Using VASP with N12, we computed the maximum atomic spin moment, density of states near the Fermi level and degree of spin polarisation near the Fermi level of 8 crystals of three elements. The table gives the values. Structure relaxation had been done in advance, with PBEsol. The mean atomic mass was not a result of the calculations. It follows from the formula.

```
crystal   structure  max. spin moment of an atom (μB)  DOS within 0.2 eV of the Fermi level (states/eV per atom)  mean atomic mass (u)  degree of spin polarisation (%)
Mn2PdPt        Pmmm                              3.70                                                      0.606                102.84                               46
MnGaNi2      I4/mmm                              3.13                                                      0.574                 60.51                               20
Fe2PdPt        Pmmm                              2.77                                                      0.643                103.30                               51
Co2PdPt        Pmmm                              1.75                                                      1.175                104.84                               71
CoNi3Ag4        R3m                              1.63                                                      1.020                 83.31                               51
Ni3Ag4Rh        R3m                              0.49                                                      1.107                 88.81                               24
Ni3Ag4Ir        R3m                              0.48                                                      1.035                 99.97                               36
Ni3Ag4Mo        R3m                              0.44                                                      0.935                 87.94                               28
```

Crystals with a higher mean atomic mass mostly had a higher degree of spin polarisation near the Fermi level as well, though not in every case. An exception to this was found in Ni3Ag4Ir compared with CoNi3Ag4: 99.97 u against 83.31 u for the mean atomic mass, which is higher for Ni3Ag4Ir, but 36 % against 51 % for the degree of spin polarisation near the Fermi level, which is lower for Ni3Ag4Ir.